# Calculated density and degree of spin polarisation near the Fermi level for crystals of space group F-43m

For 9 crystals of space group F-43m, the density and degree of spin polarisation near the Fermi level were calculated with PBE. The calculations were done in the unnamed code. The table shows the results.

| crystal | density (g/cm³) | degree of spin polarisation (%) |
|---|---|---|
| Mn2FeCo | 8.17 | 66.5 |
| FeCoPd2 | 9.84 | 68.6 |
| GdMgHgPt | 11.18 | 5.7 |
| CoW2Si | 13.55 | 60.4 |
| BaLiTiH6 | 2.67 | 100.0 |
| TiNbCo4 | 8.36 | 10.7 |
| Mn2CoSi | 7.37 | 99.5 |
| GdZnHgPt | 12.52 | 2.0 |
| BaSrTiRuO6 | 6.17 | 80.7 |

CoW2Si has a density of 13.55 g/cm³. This is the highest density in the table. BaLiTiH6 has the lowest density, at 2.67 g/cm³. Most crystals with a higher density show a lower degree of spin polarisation near the Fermi level. This does not have to hold for every pair. Comparing CoW2Si and GdMgHgPt shows an exception. The density is higher for CoW2Si (13.55 g/cm³) than for GdMgHgPt (11.18 g/cm³). The degree of spin polarisation near the Fermi level, however, is higher for CoW2Si (60.4 %) than for GdMgHgPt (5.7 %). The mean density differs between two groups. It is 5.73 g/cm³ for the 3 crystals that contain titanium. It is 10.44 g/cm³ for the others.